Calculated volume per atom, formation energy and band gap of crystals that contain oxygen

Using PBEsol as implemented in Quantum ESPRESSO 7.5, we obtain the volume per atom, formation energy and band gap of 18 crystals that contain oxygen, shown in the table.

| crystal | structure | volume per atom (Å³) | formation energy (eV/atom) | band gap (eV) |
|---|---|---|---|---|
| LaScO3 | Pnma | 13.081 | -3.622 | 3.98 |
| Zr4HfO10 | I4/m | 10.792 | -3.522 | 3.40 |
| Y3ScO6 | P-3m1 | 14.374 | -3.451 | 3.31 |
| Nb2O5 | Cmcm | 13.970 | -2.685 | 2.69 |
| ZrHfSiGeO8 | Pm | 10.595 | -2.798 | 2.49 |
| LiNb2AgO6 | R32 | 11.326 | -2.242 | 1.33 |
| ZrHf2GeO8 | Pmm2 | 10.748 | -2.981 | 1.14 |
| Cu3AgO2 | R-3m | 13.738 | -0.333 | 0.73 |
| MgCd3O4 | P-43m | 15.045 | -1.404 | 0.38 |
| W2MoO9 | Cmmm | 14.904 | -2.085 | 0.26 |
| Sr2GePbO6 | Fm-3m | 12.874 | -2.014 | 0.00 |
| BaSrRu2O6 | Fm-3m | 12.319 | -1.852 | 0.00 |
| SrPdO2 | P4/mmm | 13.857 | -1.672 | 0.00 |
| MgZn2Cd2HgO6 | Cm | 13.989 | -1.279 | 0.00 |
| Ba3Mn2RuO9 | R3m | 12.889 | -2.195 | 0.00 |
| V2MnCrO7 | C2 | 11.678 | -2.147 | 0.00 |
| GaCuO2 | R3m | 11.831 | -1.092 | 0.00 |
| Sc3InO | Pm-3m | 16.941 | -1.594 | 0.00 |

For the 3 crystals that contain scandium, we find a mean band gap of 2.43 eV. The remaining crystals average 0.83 eV. The band gap mostly decreases as the formation energy increases: a higher formation energy usually comes with a smaller band gap. Compared with Sr2GePbO6, Cu3AgO2 has a higher formation energy (-0.333 eV/atom against -2.014 eV/atom) but a larger band gap (0.73 eV against 0.00 eV), contrary to the trend.

Some of these crystals exist only on paper, and calculations of this kind do not tell whether the others can be made.